# Calculated distance to the site's neighbours and maximum gap near the Fermi level of point defects in crystals that contain antimony

Here we summarize LDA calculations in CP2K 2026.2 of the distance to the site's neighbours and maximum gap near the Fermi level for 12 point defects in crystals that contain antimony.

```json
[
  {"crystal": "Bi3SbTe6", "crystal structure": "R3m", "defect": "16.7% As", "mean distance to neighbours (Å)": 2.8387, "max. gap near the Fermi level (eV)": 0.21},
  {"crystal": "GeBi2Sb2Te7", "crystal structure": "P-3m1", "defect": "P-doped, cell of 36 atoms", "mean distance to neighbours (Å)": 2.7813, "max. gap near the Fermi level (eV)": 0.23},
  {"crystal": "Al2GaIn2Sb5", "crystal structure": "Cm", "defect": "25% Hg", "mean distance to neighbours (Å)": 2.7559, "max. gap near the Fermi level (eV)": 0.25},
  {"crystal": "Sb4Te3Se3", "crystal structure": "–", "defect": "Cl-doped, sheet, cell of 20 atoms", "mean distance to neighbours (Å)": 2.8682, "max. gap near the Fermi level (eV)": 0.26},
  {"crystal": "GeBi3SbTe7", "crystal structure": "P3m1", "defect": "I-doped, cell of 36 atoms", "mean distance to neighbours (Å)": 3.2208, "max. gap near the Fermi level (eV)": 0.27},
  {"crystal": "Al2SbAs", "crystal structure": "R3m", "defect": "Sn-doped, cell of 28 atoms", "mean distance to neighbours (Å)": 2.5728, "max. gap near the Fermi level (eV)": 0.36},
  {"crystal": "Zr3Ni3Sb4", "crystal structure": "I-43d", "defect": "6.25% Sn", "mean distance to neighbours (Å)": 2.5108, "max. gap near the Fermi level (eV)": 0.36},
  {"crystal": "Sb2TeSe2", "crystal structure": "R3m", "defect": "14.3% I, −1% biaxial strain in the (0001) plane", "mean distance to neighbours (Å)": 3.1517, "max. gap near the Fermi level (eV)": 0.36},
  {"crystal": "Al3GaIn2Sb6", "crystal structure": "Cm", "defect": "8.33% Te", "mean distance to neighbours (Å)": 2.8263, "max. gap near the Fermi level (eV)": 0.38},
  {"crystal": "Al7Sb6As", "crystal structure": "R3m", "defect": "3.57% Zn", "mean distance to neighbours (Å)": 2.5837, "max. gap near the Fermi level (eV)": 0.48},
  {"crystal": "BiSbTe3", "crystal structure": "–", "defect": "25% Pb, sheet", "mean distance to neighbours (Å)": 3.1560, "max. gap near the Fermi level (eV)": 0.51},
  {"crystal": "AlSb", "crystal structure": "zinc blende", "defect": "Ga-doped, cell of 54 atoms", "mean distance to neighbours (Å)": 2.6326, "max. gap near the Fermi level (eV)": 1.07}
]
```

The maximum gap near the Fermi level is largest for Ga-doped AlSb, with 1.07 eV, and smallest for Bi3SbTe6 with 16.7% As, with 0.21 eV. Across the table, the distance to the site's neighbours does not follow the maximum gap near the Fermi level in any obvious way.